# Elastic constant C33, lattice parameter a and elastic constant C12 for a set of crystals of space group P4mm that contain palladium

For 11 crystals of space group P4mm that contain palladium, we calculated the elastic constant C33, lattice parameter a and elastic constant C12 using PET-MAD-S 1.6 as implemented in UPET, and the results are collected here.

```
crystal      C33 (GPa)   a (Å)  C12 (GPa)
La2Ga4Pd3Ir      145.2  4.3946       64.1
BaPd2GeP          82.2  4.3562       44.7
La2Pd3IrSi4      171.0  4.2900       65.0
YPd3Ge           182.1  4.0759       68.5
Ag3Au2Pd3        155.5  4.0541      100.3
AlPd2Ir2As       307.9  3.9256      114.9
BaPd2SeC          60.4  3.8898      103.0
BaPd2CS           74.8  3.8430      100.8
V3InCu3Pd        180.4  3.8132      111.1
MgV3Cu3Pd        145.7  3.7909      112.0
V3ZnCu3Pd        189.5  3.7167      136.2
```

Among these crystals, La2Ga4Pd3Ir has the largest lattice parameter a (4.3946 Å) and V3ZnCu3Pd the smallest (3.7167 Å). Crystals with a larger lattice parameter a tend to have a lower elastic constant C12.

AlPd2Ir2As and BaPd2CS go against this trend: AlPd2Ir2As has the larger lattice parameter a of the two (3.9256 Å against 3.8430 Å), yet its elastic constant C12 is higher (114.9 GPa against 100.8 GPa). The 3 crystals that contain copper have a mean lattice parameter a of 3.7736 Å, compared with 4.1037 Å for the rest.